**Computed density and bulk modulus for a set of crystals that contain barium**

This table lists 8 crystals that contain barium together with their density and bulk modulus, each computed with MACE-MPA-0 as implemented in MACE.

```
crystal     structure  density (g/cm³)  bulk modulus (GPa)
Ba2TaInO6      P4/mmm             7.41              135.66
Ba3CaAs2O      P4/mmm             3.99               27.82
BaSrPb2O6       Fm-3m             7.58              103.67
BaHfAg2O4        C2/m             6.66               82.02
BaCa2P2        Cmc2_1             3.19               40.32
Ba3Hf2SnO9     P4/mmm             7.72              149.37
Ba3PbO          Pm-3m             6.22               34.55
BaCaAl4Ga4       Cmmm             4.34               48.96
```

In broad terms, the density tends to be higher where the bulk modulus is higher. Ba2TaInO6 and BaSrPb2O6 run counter to this tendency. The bulk modulus of Ba2TaInO6 (135.66 GPa) exceeds that of BaSrPb2O6 (103.67 GPa), whereas the density of Ba2TaInO6 (7.41 g/cm³) is lower than that of BaSrPb2O6 (7.58 g/cm³). The highest density in the table belongs to Ba3Hf2SnO9 (7.72 g/cm³), and the lowest to BaCa2P2 (3.19 g/cm³).

It should be borne in mind that such calculations cannot show whether every crystal considered here can be made, and some are purely hypothetical.